### Crystals that contain tantalum: densities of states near the Fermi level

Below, the table shows the densities of states near the Fermi level of 7 crystals that contain tantalum, as we calculate them with PW91 in FLEUR MaX-R8.1. For the geometry, we rely on a prior relaxation with LDA. The formula of each crystal fixes its mean atomic mass, so this column is not a result of the calculations.

```
crystal            mean atomic mass (u)  DOS within 0.2 eV of the Fermi level (states/eV per atom)
Ta2GeSnC2 (P3m1)                  96.21                                                       0.52
TiTaWMo (Cmm2)                   127.15                                                       1.02
TaAl2Ni (I-4m2)                   73.40                                                       0.75
Ta2W (CdI2 type)                 181.91                                                       0.91
TaC (zinc blende)                 96.48                                                       0.35
TaGe (P6_3/mmc)                  126.79                                                       0.78
ZrTaC2 (R-3m)                     74.05                                                       0.28
```

Of all the crystals here, TiTaWMo shows the highest density of states near the Fermi level, at 1.02 states/eV per atom, while ZrTaC2 shows the lowest density of states near the Fermi level, at 0.28 states/eV per atom. Most crystals follow one pattern here: the higher the density of states near the Fermi level, the higher the mean atomic mass. TaAl2Ni does not follow this trend. Its density of states near the Fermi level is higher than that of TaC (0.75 states/eV per atom against 0.35 states/eV per atom), but its mean atomic mass is lower (73.40 u against 96.48 u). For the density of states near the Fermi level, we find a mean of 0.38 states/eV per atom among the 3 crystals that contain carbon and a mean of 0.86 states/eV per atom among the others.